For each of 14 single layers that contain tellurium, work function, mean nearest-neighbour distance and energy above the bulk are given. These were obtained with rev-vdW-DF2, run in VASP.

\begin{tabular}{lrrr}
\hline
crystal & work function (eV) & mean nearest-neighbour distance (Å) & energy above the bulk (J/m²) \\
\hline
NiSb2Te4 & 4.46 & 2.8537 & 0.436 \\
HfTeS & 5.06 & 2.6441 & 0.283 \\
Ti2PTe2 & 5.13 & 2.5945 & 0.389 \\
PtTeSe & 5.13 & 2.6036 & 0.595 \\
ZrSiTe & 4.94 & 2.7826 & 0.481 \\
HfCrTe2S2 & 5.42 & 2.5339 & 0.409 \\
HfTaTe4 & 4.63 & 2.8264 & 0.408 \\
ZrHfTe2S2 & 5.18 & 2.6564 & 0.348 \\
CoTe2 & 5.12 & 2.5433 & 0.719 \\
CrCuTe2 & 4.80 & 2.6355 & 0.441 \\
VTe2 & 4.79 & 2.7073 & 0.396 \\
ZrTe5 & 4.59 & 2.9086 & 0.267 \\
Ga2GePbTe2 & 4.60 & 2.6244 & 0.255 \\
Zr4Te5Se3 & 5.04 & 2.7753 & 0.357 \\
\hline
\end{tabular}

Where the mean nearest-neighbour distance is larger, the work function is usually smaller. Compare Zr4Te5Se3 (mean nearest-neighbour distance 2.7753 Å, work function 5.04 eV) with Ga2GePbTe2 (mean nearest-neighbour distance 2.6244 Å, work function 4.60 eV). Zr4Te5Se3 has the larger mean nearest-neighbour distance, yet the larger work function.

HfCrTe2S2 has the largest work function in the table, at 5.42 eV. NiSb2Te4 has the smallest, at 4.46 eV. A mean work function of 5.22 eV is found for the 3 crystals that contain sulfur, against 4.84 eV for the rest.